**Crystals that contain nitrogen, calculated volume per atom, band gap and formation energy**

For 13 crystals that contain nitrogen, volume per atom, band gap and formation energy were calculated with LDA, using CP2K.

```
crystal     structure  volume per atom (Å³)  band gap (eV)  formation energy (eV/atom)
Sc4AlN5          R-3m                 10.32           0.00                      −2.219
Sc3Ga2InN6         C2                 10.64           1.56                      −1.258
ScBN2            Amm2                  9.24           0.00                      −1.212
Sc3InB2N6          C2                 12.05           0.66                      −1.085
ZrCr2MoN4        P3m1                  9.16           0.00                      −1.063
MgSi2GeN4         I-4                 11.17           0.00                      −0.945
GaAlN2           Pmma                 14.74           1.67                      −0.765
Al2Ga2AsN3         Cm                 13.14           0.00                      −0.728
Mg2MoBrN2       P-6m2                 13.75           0.00                      −0.690
AlGa3In4N8         Pm                 13.04           0.57                      −0.558
Al6As3P2N        P3m1                 19.34           0.25                      −0.548
Al2In4P3N3         Cm                 17.81           0.00                      −0.321
GaB5P3N3         Amm2                 12.56           0.40                      −0.192
```

Where the volume per atom is larger, the formation energy is usually higher too. An exception: GaAlN2 has a larger volume per atom than GaB5P3N3 (14.74 Å³ against 12.56 Å³), while its formation energy is lower (−0.765 eV/atom against −0.192 eV/atom). A further exception: Sc3Ga2InN6 has a larger volume per atom than ZrCr2MoN4, 10.64 Å³ against 9.16 Å³, but its formation energy is lower, −1.258 eV/atom against −1.063 eV/atom. 3 crystals here contain phosphorus. Their volume per atom averages 16.57 Å³, against 11.72 Å³ for the others.